Crystals of space group R-3m: mean nearest-neighbour distance, Poisson's ratio, elastic constant C12 and elastic constant C44

Calculations with PET-MAD-S 1.6 in UPET gave mean nearest-neighbour distance, Poisson's ratio, elastic constant C12 and elastic constant C44 for 9 crystals of space group R-3m, as tabulated below.

```
crystal    mean nearest-neighbour distance (Å)  Poisson's ratio  C12 (GPa)  C44 (GPa)
Li4BrN                                    2.11            0.196       24.2      26.34
GeSnS2                                    2.78            0.256       28.4      50.29
KYF4                                      2.30            0.274       51.5      28.56
GaAgO2                                    2.02            0.359       89.8      13.75
YIn4N5                                    2.34            0.265      113.3      86.55
ZrHfTi2N4                                 2.18            0.241      118.9     180.59
Y4AlN5                                    2.36            0.265      126.4     111.67
YAl4N5                                    2.09            0.219      139.0     149.97
GaBiN2                                    2.27            0.373      166.7      69.25
```

GaBiN2 has the highest elastic constant C12, 166.7 GPa, and Li4BrN the lowest, 24.2 GPa. The table shows a tendency for elastic constant C12 to be higher where elastic constant C44 is higher. ZrHfTi2N4 and GaBiN2 do not fit this pattern. Elastic constant C44 is higher for ZrHfTi2N4 (180.59 GPa against 69.25 GPa), while its elastic constant C12 is lower (118.9 GPa against 166.7 GPa). The 6 entries that contain nitrogen have an average elastic constant C12 of 114.8 GPa, compared with 56.6 GPa for all other entries.